The following entries cover 16 bismuth-doped crystals. Their change in volume per atom and density of states near the Fermi level are calculated values, obtained with rev-vdW-DF2 in VASP.

| crystal | crystal structure | defect | change in volume (%) | DOS within 0.4 eV of the Fermi level (states/eV per atom) |
|---|---|---|---|---|
| TiPtSe2S2 | P-3m1 | Bi-doped, cell of 24 atoms | 2.72 | 0.37 |
| TaWTe4 | P-6m2 | Bi-doped, cell of 24 atoms | 3.96 | 0.37 |
| NbW2MoS8 | Pmm2 | Bi-doped, cell of 24 atoms | 5.33 | 0.42 |
| TaMoSe2S2 | P-6m2 | Bi-doped, cell of 24 atoms | 4.45 | 0.29 |
| Pt3TeSe4S | Cm | Bi-doped, cell of 27 atoms | 1.84 | 0.29 |
| TiMo3Te5Se3 | P3m1 | Bi-doped, cell of 36 atoms | 1.34 | 0.34 |
| HfVTe4 | P2/m | Bi-doped, cell of 24 atoms | 5.41 | 0.55 |
| ZrMoTe2Se2 | P3m1 | Bi-doped, cell of 24 atoms | 0.47 | 0.49 |
| PtTe | R-3m | Bi-doped, cell of 28 atoms | 0.41 | 0.47 |
| TaWMo2Se8 | P-6m2 | Bi-doped, cell of 36 atoms | 3.06 | 0.31 |
| HfWSe2S2 | P3m1 | Bi-doped, cell of 24 atoms | 1.99 | 0.22 |
| GaGe2SbTe5 | P3m1 | Bi-doped, cell of 36 atoms | 0.73 | 0.34 |
| TiMoS4 | P-6m2 | Bi-doped, cell of 24 atoms | 5.85 | 0.46 |
| SnTeS | P3m1 | Bi-doped, cell of 24 atoms | 2.04 | 0.51 |
| TaWSeS3 | P3m1 | Bi-doped, cell of 36 atoms | 0.84 | 0.47 |
| NbWSe2S2 | P3m1 | Bi-doped, cell of 24 atoms | 5.41 | 0.54 |

No consistent connection between the change in volume per atom and the density of states near the Fermi level can be seen among these crystals. No crystal in the table exceeds the change in volume per atom of Bi-doped TiMoS4, which is 5.85 %, and none falls below that of Bi-doped PtTe, which is 0.41 %.